The values in the following table are the net spin moment per atom, volume per atom and formation energy of 13 crystals of space group Pnma. I obtained them from PBE+U calculations carried out in VASP. I did not calculate the mean atomic mass: it follows from the formula alone.

| crystal | mean atomic mass (u) | net moment per atom (μB) | volume per atom (Å³) | formation energy (eV/atom) |
|---|---|---|---|---|
| EuTlCo | 138 | 2.1 | 23.60 | 0.111 |
| EuGaNi2 | 85 | 1.8 | 17.86 | -0.277 |
| EuRuSi | 94 | 2.4 | 19.18 | -0.406 |
| EuSc2PdSi3 | 62 | 1.0 | 19.27 | -0.724 |
| FeRhO3 | 41 | 0.0 | 10.29 | -1.326 |
| FeCoGeO4 | 36 | 0.0 | 11.74 | -1.756 |
| SrMnInO4 | 46 | 0.0 | 16.15 | -1.957 |
| RbFeGeO4 | 40 | 0.0 | 18.58 | -1.993 |
| EuHfS3 | 85 | 1.4 | 23.15 | -2.104 |
| Gd2SeS2 | 92 | 0.0 | 23.74 | -2.258 |
| Mg2CoO3F | 25 | 0.0 | 12.30 | -2.498 |
| CaCrO3 | 28 | 0.4 | 10.94 | -2.629 |
| CaGd2S3O | 67 | 2.0 | 21.44 | -2.651 |

I see a general tendency for the net spin moment per atom to be larger in crystals whose mean atomic mass is higher. Compare Gd2SeS2 and EuSc2PdSi3. Although the mean atomic mass of Gd2SeS2 (92 u) is higher than that of EuSc2PdSi3 (62 u), the net spin moment per atom of Gd2SeS2 (0.0 μB) is smaller than that of EuSc2PdSi3 (1.0 μB). I also find the tendency broken by SrMnInO4 and CaCrO3. The mean atomic mass of SrMnInO4 is higher, 46 u compared with 28 u for CaCrO3, but its net spin moment per atom is smaller, at 0.0 μB against 0.4 μB. Taking only the 5 crystals that contain europium, I get a mean net spin moment per atom of 1.7 μB. For the rest the mean is 0.3 μB.